Band gaps for crystals of space group C222

For 17 crystals of space group C222 I ran PW91 calculations in GPAW. The table gives the resulting band gaps. I relaxed all crystal structures with PBE before these calculations. The mean atomic mass column comes straight from the formula.

| crystal | band gap (eV) | mean atomic mass (u) |
|---|---|---|
| Si2CO6 | 5.997 | 18.2 |
| ZrSi2O6 | 5.113 | 27.0 |
| HfSi2O6 | 5.017 | 36.7 |
| ZrHf2O6 | 4.611 | 60.5 |
| ZrTi2O6 | 3.643 | 31.4 |
| Ge2CO6 | 3.388 | 28.1 |
| ZrC2O6 | 2.907 | 23.5 |
| ZrHfTi2O8 | 2.223 | 41.1 |
| Sn2CO6 | 1.622 | 38.4 |
| ZrPb2O6 | 1.546 | 66.8 |
| Si8GeSnC10 | 1.357 | 26.8 |
| Zn6Te4SeS | 0.963 | 84.5 |
| Hf2CoPt3Si4 | 0.000 | 111.3 |
| Hf2CoNi3Si4 | 0.000 | 70.4 |
| TiTaSiC3 | 0.000 | 48.8 |
| Ti2NbSi6 | 0.000 | 39.7 |
| Si2Ge3Pb | 0.000 | 80.2 |

Along the group series Si2CO6 5.997 eV, Ge2CO6 3.388 eV, Sn2CO6 1.622 eV, the band gap falls without a break. Where the band gap is larger, the mean atomic mass is mostly lower.

ZrHf2O6 and Si8GeSnC10 go against this. ZrHf2O6 has the larger band gap (4.611 eV against 1.357 eV), yet its mean atomic mass is higher: 60.5 u against 26.8 u. I also find HfSi2O6 and ZrC2O6 out of line. With 5.017 eV for HfSi2O6 and 2.907 eV for ZrC2O6, HfSi2O6 has the larger band gap. Its mean atomic mass, 36.7 u, is still higher than that of ZrC2O6, 23.5 u. I split the table: 10 crystals contain oxygen, with a mean band gap of 3.607 eV. The rest have a mean of 0.331 eV.